The table below lists the substitution energy and distance to the site's neighbours of 12 point defects in crystals that contain selenium, all calculated with PBE+D3(BJ) in VASP 6.6.1.

| crystal | crystal structure | defect | substitution energy (eV) | mean distance to neighbours (Å) |
|---|---|---|---|---|
| Bi2TeSe | P3m1 | Cl-doped, cell of 36 atoms | -0.4 | 3.00 |
| HfTeSe | P3m1 | Cl-doped, cell of 27 atoms | -0.3 | 2.68 |
| TaSnSe4 | P-3m1 | Sb-doped, cell of 24 atoms | 1.3 | 2.72 |
| Bi3Sb3Te5Se4 | Cm | Cl-doped, cell of 30 atoms | -0.3 | 3.18 |
| Pt2TeSeS2 | Pm | As-doped, cell of 24 atoms | 0.1 | 2.55 |
| GaSe | P-6m2 | Ge-doped, cell of 32 atoms | 1.5 | 2.54 |
| GaInTeSe | P3m1 | Sb-doped, cell of 32 atoms | 1.1 | 2.63 |
| NbWSeS3 | P3m1 | Ta-doped, cell of 24 atoms | -0.6 | 2.51 |
| ReSnSeS3 | P3m1 | Al-doped, cell of 24 atoms | -1.8 | 2.51 |
| PtSeS | P3m1 | Bi-doped, cell of 24 atoms | 1.3 | 2.78 |
| GaInSeS | P3m1 | Pb-doped, cell of 32 atoms | 1.5 | 2.73 |
| TiSn3Se8 | P-3m1 | Bi-doped, cell of 36 atoms | 0.9 | 2.85 |

Taken on their own, the 3 crystals that contain gallium give a mean substitution energy of 1.4 eV, against 0.0 eV for the rest. Comparing substitution energy with distance to the site's neighbours across the table reveals no clear pattern. Energies of the defects are given for atoms exchanged with the pure elements, and the defects themselves are neutral.